In the table, 18 point defects in crystals that contain aluminium are given with their distance to the site's neighbours and change in volume per atom, which were obtained from MACE-MPA-0 calculations in MACE.

| crystal | crystal structure | defect | mean distance to neighbours (Å) | change in volume (%) |
|---|---|---|---|---|
| AlAs | zinc blende | Cu-doped, cell of 32 atoms | 2.3880 | 0.528 |
| AlSb | wurtzite | Zn-doped, cell of 36 atoms | 2.6646 | 0.094 |
| AlP | NiAs type | As-doped, −0.5% biaxial strain in the (0001) plane, cell of 72 atoms | 2.5979 | 0.212 |
| Zn3Al2Se6 | R3 | 16.7% In | 2.6435 | 1.274 |
| Al3Ga2InN6 | P3m1 | Fe-doped, cell of 36 atoms | 2.0098 | 0.094 |
| Al2PN | P3m1 | O-doped, cell of 36 atoms | 2.2181 | 1.767 |
| TiAl4Cu | P4/nmm | V-doped, cell of 24 atoms | 2.7425 | −1.030 |
| Ti2NbAlCo8 | Pmm2 | Ni-doped, cell of 24 atoms | 2.3850 | 0.091 |
| Al5GaSbAs3P2 | Cm | 20% Zn | 2.5156 | 0.324 |
| Al5CoW2 | P4/mmm | Ga-doped, cell of 32 atoms | 2.7697 | 0.090 |
| Al6Ge5 | R-3c | Ga-doped, cell of 66 atoms | 2.6437 | 0.013 |
| ScAlO3 | R3c | 12.5% Pb | 2.1867 | 5.077 |
| AlNi | CsCl type | 6.25% Ga | 2.5069 | 0.203 |
| MgAlB4 | Immm | Hg-doped, cell of 24 atoms | 2.5607 | 4.743 |
| Al | I4/mmm | 6.25% Ru | 2.7899 | −3.674 |
| AlGa2N3 | R3 | Si-doped, cell of 24 atoms | 1.7961 | −1.094 |
| AlInP2 | P3m1 | C-doped, cell of 36 atoms | 2.1674 | −2.306 |
| AlCo | P-3m1 | 16.7% Sn | 2.9253 | 7.929 |

Among the listed crystals, the change in volume per atom is largest for AlCo with 16.7% Sn, at 7.929 %, and smallest for Al with 6.25% Ru, at −3.674 %. In this table, distance to the site's neighbours and change in volume per atom do not appear to be related in any clear way. For ScAlO3 with 12.5% Pb and C-doped AlInP2, almost equal values of distance to the site's neighbours are found, 2.1867 Å and 2.1674 Å, while the change in volume per atom differs clearly: 5.077 % against −2.306 %.